Computed values for point defects in crystals that contain titanium: defect formation energy, maximum shift of a host atom and density of states near the Fermi level

The table lists the defect formation energy, maximum shift of a host atom and density of states near the Fermi level of 10 point defects in crystals that contain titanium. All values were calculated with r2SCAN in VASP 6.6.1.

```
crystal,crystal structure,defect,defect formation energy (eV),max. shift of a host atom (Å),DOS within 0.4 eV of the Fermi level (states/eV per atom)
TiNbO4,Pmma,"Ti-on-Nb antisite, cell of 24 atoms",-2.24,0.068,0.6
TiNbC2,P4/mmm,"Ti-on-Nb antisite, cell of 32 atoms",-0.63,0.022,0.3
TiTaC,P3m1,"Ti-on-Ta antisite, cell of 27 atoms",-0.05,0.023,0.7
TiAl4Cu,Cmmm,"Al vacancy (site 3 of 5), cell of 23 atoms",0.67,0.207,0.4
Ti2TaNbAl12,Pmmm,"Ta-on-Al antisite (site 1 of 6), cell of 32 atoms",0.86,0.072,0.3
TiSi,Pnma,"Ti-on-Si antisite, cell of 32 atoms",1.26,0.207,0.5
Zr2TiPtSi4,Pm,"Pt vacancy, cell of 31 atoms",1.94,1.735,0.5
Ti3MoSi4,Pm,"Ti vacancy (site 1 of 3), cell of 31 atoms",2.64,0.165,0.5
ZrTi3N4,Pm-3m,"Zr vacancy, cell of 31 atoms",3.53,0.121,0.4
Zr2HfTiN4,R3m,"B interstitial, cell of 33 atoms",4.85,0.492,0.3
```

At the top of the range in maximum shift of a host atom stands the Pt vacancy in Zr2TiPtSi4, with 1.735 Å. At the bottom stands the Ti-on-Nb antisite in TiNbC2, with 0.022 Å. The maximum shift of a host atom and the defect formation energy tend to rise together. A larger maximum shift of a host atom is mostly found with a higher defect formation energy. The Al vacancy in TiAl4Cu is an exception. Its maximum shift of a host atom is larger than that of the Zr vacancy in ZrTi3N4 (0.207 Å against 0.121 Å). Yet its defect formation energy, 0.67 eV, is lower than that of the Zr vacancy in ZrTi3N4, 3.53 eV. The crystals that contain zirconium number 3. A mean maximum shift of a host atom of 0.783 Å is found for them, against 0.109 Å for the rest. Neutral defects are considered. The energies are for atoms exchanged with the pure elements.